## Films with (0001) faces: mean nearest-neighbour distance and work function

The table below lists the mean nearest-neighbour distance and work function of 13 films with (0001) faces, all calculated with PBE in GPAW.

```
crystal	crystal structure	film	mean nearest-neighbour distance (Å)	work function (eV)
FeCo2(0001)	P-3m1	12.3 Å	2.4989	5.0
MoSi2(0001)	P6_222	6.6 Å	2.5263	4.2
Cu(0001)	P6_3/mmc	14.7 Å	2.5629	4.8
Pd(0001)	hcp	6.8 Å	2.7654	5.3
Ti(0001)	hcp	11.5 Å	2.7926	4.4
Te(0001)	P3_121	21.8 Å	2.8436	4.7
AgAuPt2(0001)	–	7 Å, Pt at the surface	2.8677	5.7
Mg6CdAu(0001)	–	10 Å, Au at the surface	2.9714	3.9
LiPb(0001)	–	12 Å, Li at the surface	3.0674	3.2
In(0001)	–	14 Å, In at the surface	3.3526	3.9
NaPb(0001)	–	12 Å, Na at the surface	3.4675	3.1
InPb(0001)	–	12 Å, In at the surface	3.5096	4.1
K(0001)	–	8 Å, K at the surface	4.6749	2.5
```

Of the crystals listed, AgAuPt2(0001) has the largest work function, 5.7 eV, and K(0001) the smallest, 2.5 eV. The mean nearest-neighbour distance and the work function run roughly against each other: a larger mean nearest-neighbour distance usually comes with a smaller work function. AgAuPt2(0001) and MoSi2(0001) go against this trend. AgAuPt2(0001) has the larger mean nearest-neighbour distance of the two (2.8677 Å against 2.5263 Å), yet its work function, 5.7 eV, is larger than that of MoSi2(0001), 4.2 eV.